Listed below are 14 point defects in crystals that contain niobium together with their maximum atomic spin moment and gap between filled and empty levels. Each value comes from a calculation with PBE in VASP. The calculations were performed on crystal structures previously relaxed with PBEsol.

```
crystal      crystal structure                                                                defect  max. spin moment of an atom (μB)  gap between filled and empty levels (eV)
LiNbO3                     R-3                                   Nb-on-Li antisite, cell of 40 atoms                               0.7                                      0.02
TaNbAl2O8                   Cm                            Al vacancy (site 1 of 2), cell of 35 atoms                               0.4                                      0.03
ScNbGe2O8                  I-4                     Nb-on-Ge antisite (site 2 of 2), cell of 24 atoms                               0.4                                      0.00
ScNb2InO8                   P2                                      F interstitial, cell of 25 atoms                               0.5                                      1.05
LaYNb2O8                    C2                            Nb vacancy (site 2 of 2), cell of 23 atoms                               0.3                                      0.55
TaNb2N3                    R32  Nb vacancy, −1% biaxial strain in the (0001) plane, cell of 23 atoms                               0.1                                      0.00
Li2TaNbO6                   R3                                            Mo-doped, cell of 40 atoms                               0.6                                      0.00
NaLiTaNbO6                  R3                                          Li vacancy, cell of 39 atoms                               0.1                                      0.00
Y2TaNbO8                    C2                               far pair of N dopants, cell of 24 atoms                               0.5                                      0.29
YNbO4                     P2/c                                                               12.5% N                               0.4                                      0.17
CsNbWO6                   Imma                                           W vacancy, cell of 35 atoms                               0.6                                      0.00
NaLiNb2O6                   R3                                            Cl-doped, cell of 40 atoms                               0.4                                      0.50
Ta3NbO10                  Amm2                                            As-doped, cell of 28 atoms                               0.3                                      0.83
TaNbAl2N4O2                 P1                                             C-doped, cell of 30 atoms                               0.3                                      0.66
```

Knowing the maximum atomic spin moment of a crystal in this table says little about its gap between filled and empty levels.